### A comparison of defect formation energy, outward shift of the neighbours and maximum shift of a host atom in selenium vacancies in crystals that contain sulfur

This table reports calculated defect formation energy, outward shift of the neighbours and maximum shift of a host atom for 12 selenium vacancies in crystals that contain sulfur. All values come from PBE+D3(BJ) calculations performed in VASP.

```
crystal       crystal structure                                       defect  defect formation energy (eV)  mean outward shift of neighbours (Å)  max. shift of a host atom (Å)
TaNbSe3S                   P3m1   Se vacancy (site 1 of 6), cell of 35 atoms                           2.5                                 0.222                           0.65
Sn4TeSe3S4                 P3m1   Se vacancy (site 2 of 3), cell of 35 atoms                           1.3                                 0.041                           0.58
NbMoSe2S2                  P3m1  Se vacancy (next to 3 Nb), cell of 23 atoms                           2.3                                 0.128                           0.31
SeS                          P2   Se vacancy (next to 2 S), cell of 23 atoms                           1.0                                -0.032                           0.22
Hf4TeSe6S                    Pm   Se vacancy (site 2 of 6), cell of 23 atoms                           3.9                                 0.047                           0.10
Mo4Te2Se3S3                  Pm   Se vacancy (site 1 of 3), cell of 23 atoms                           3.0                                -0.031                           0.09
Pt3TeSe2S3                   Cm   Se vacancy (site 2 of 2), cell of 26 atoms                           1.8                                -0.036                           0.09
W3MoSe6S2                  P3m1   Se vacancy (site 3 of 6), cell of 35 atoms                           3.0                                -0.079                           0.09
WMo3Te2Se3S3                 Pm   Se vacancy (site 3 of 3), cell of 23 atoms                           3.2                                -0.033                           0.05
TaMoSe3S                   P3m1   Se vacancy (site 1 of 3), cell of 23 atoms                           3.3                                -0.042                           0.05
ZrHf2Se3S3                 P3m1   Se vacancy (site 3 of 3), cell of 35 atoms                           3.6                                 0.045                           0.04
ZrHf2SeS5                  P3m1                 Se vacancy, cell of 35 atoms                           3.7                                 0.043                           0.04
```

In the majority of cases, the crystals of higher defect formation energy are those of smaller maximum shift of a host atom. An exception is the Se vacancy in Hf4TeSe6S. Its defect formation energy (3.9 eV) is higher than that of the Se vacancy in WMo3Te2Se3S3 (3.2 eV), yet its maximum shift of a host atom, 0.10 Å, is larger than the 0.05 Å of the Se vacancy in WMo3Te2Se3S3. Taking separately the 3 crystals that contain hafnium, one finds a mean defect formation energy of 3.7 eV for them and of 2.4 eV for the rest.

Defect energies are given for neutral defects, taking the pure elements as the source and sink of exchanged atoms.